Table of band gap, lattice parameter a and formation energy for crystals with the wurtzite structure

The band gap, lattice parameter a and formation energy shown for these 8 crystals with the wurtzite structure come from rev-vdW-DF2 calculations run in VASP.

| crystal | band gap (eV) | a (Å) | formation energy (eV/atom) |
|---|---|---|---|
| GaN | 1.801 | 3.200 | −0.6012 |
| HS | 0.000 | 2.993 | 0.2347 |
| BN | 5.191 | 2.550 | −1.3536 |
| SnC | 0.811 | 3.576 | 0.7470 |
| InN | 0.000 | 3.562 | −0.0121 |
| SnSe | 0.677 | 5.067 | −0.3075 |
| AlN | 4.188 | 3.120 | −1.5972 |
| CuO | 0.000 | 3.118 | −0.5662 |

As a rule, the formation energy is lower where the band gap is larger, with some exceptions. One exception is SnC. It has a larger band gap than CuO, 0.811 eV against 0.000 eV, but a higher formation energy, 0.7470 eV/atom against −0.5662 eV/atom.